## Calculated densities of states near the Fermi level of crystals that contain tantalum

Calculated with r2SCAN+rVV10 in VASP 6.6.1, the densities of states near the Fermi level of 17 crystals that contain tantalum are summarized in the following table. The crystal structures used here had previously been relaxed with rev-vdW-DF2. The mean atomic mass is not a calculated quantity but follows directly from the chemical formula.

```
crystal,structure,DOS within 0.2 eV of the Fermi level (states/eV per atom),mean atomic mass (u)
HfTaTe4,P2/m,0.45,144.97
HfTaSe4,P-3m1,0.36,112.55
TaSi4Ge2C3,R3m,0.32,47.46
TaMoTe2Se2,P-6m2,0.74,115.01
TaRuPb2O6,Pmm2,0.21,79.24
TaReSe2S2,P3m1,0.72,98.20
TaMoSeS3,P3m1,0.40,75.34
Ta2PdSe6,C2/m,0.12,104.68
TaWTe4,P-6m2,0.48,145.86
TaWSeS3,P3m1,0.39,89.99
TaMoTe4,P-6m2,0.49,131.22
TaWSe4,P-6m2,0.41,113.45
TaPtTe4,P2/m,0.60,147.74
ZrTaTe4,P-3m1,0.52,130.43
TaSi2C3,Imm2,0.18,45.53
Ta2Ge2SnC,P3m1,0.51,106.31
TaSi3Ge2C2,P3m1,0.20,54.31
```

Across the table, mean atomic mass and density of states near the Fermi level broadly rise together. For HfTaTe4 and TaReSe2S2, the trend does not hold: the mean atomic mass is 144.97 u for HfTaTe4 and 98.20 u for TaReSe2S2, whereas the density of states near the Fermi level is 0.45 states/eV per atom and 0.72 states/eV per atom, respectively, so the density of states near the Fermi level of HfTaTe4 is lower. Of the crystals in the table, 3 contain silicon. Their mean density of states near the Fermi level is 0.23 states/eV per atom, whereas that of the others is 0.46 states/eV per atom.